### Calculated lattice parameter b and lattice parameter a of crystals of space group Immm that contain chlorine

The table lists lattice parameter b and lattice parameter a for 9 crystals of space group Immm that contain chlorine. All values were calculated with PET-OMAD-S in UPET 0.3.1.

| crystal | b (Å) | a (Å) |
|---|---|---|
| Li5BrCl4 | 5.149 | 3.633 |
| Ag5Br2Cl3 | 5.548 | 3.920 |
| Ag5I2Cl3 | 5.715 | 4.043 |
| KNa2Cl3 | 5.920 | 4.088 |
| K4NaCl5 | 6.156 | 4.307 |
| RbK2Cl3 | 6.361 | 4.480 |
| Ca2Hf2SiCl5 | 7.354 | 3.878 |
| Sr2Hf2SiCl5 | 7.551 | 3.932 |
| Ba2Hf2SiCl5 | 7.823 | 3.939 |

The lattice parameter b and the lattice parameter a of these crystals vary independently, as far as the table shows. A mean lattice parameter b of 7.576 Å holds for the 3 crystals that contain silicon, against 5.808 Å for the rest.